Computed band gaps of crystals of space group P2_1/m

The table lists 9 crystals of space group P2_1/m together with their band gaps, calculated with PBE0@PBE in GPAW 26.7.0. All calculations use structures relaxed beforehand with rev-vdW-DF2. The column of mean atomic masses does not derive from the calculations. It follows from the composition given by the formula.

```
crystal  band gap (eV)  mean atomic mass (u)
GeSnSe2           1.62                    87
Sn2SeS            1.50                    87
Pb3TeO6           2.93                    85
Pb3SeO6           4.02                    80
GeSnSeS           1.60                    76
Pb3SO6            4.53                    75
PbSeO3            4.67                    67
WMoO6             3.28                    47
MoO3              4.04                    36
```

Crystals with a larger band gap tend to have a lower mean atomic mass. The tendency does not hold for Pb3TeO6 and GeSnSeS. With a band gap of 2.93 eV, Pb3TeO6 exceeds GeSnSeS (1.60 eV), but the mean atomic mass of Pb3TeO6, 85 u, is higher than that of GeSnSeS, 76 u. Likewise, Pb3SO6 has a larger band gap than WMoO6, at 4.53 eV compared with 3.28 eV, but the mean atomic mass of Pb3SO6 (75 u) is higher than that of WMoO6 (47 u). Averaged over the 6 crystals that contain oxygen, the band gap is 3.91 eV, compared with 1.57 eV for the others. Although the band gap of Pb3SeO6 (4.02 eV) is close to that of MoO3 (4.04 eV), their mean atomic mass differs markedly: 80 u against 36 u. Descending the group in the series Pb3SO6 4.53 eV, Pb3SeO6 4.02 eV, Pb3TeO6 2.93 eV, the band gap drops from each member to the next.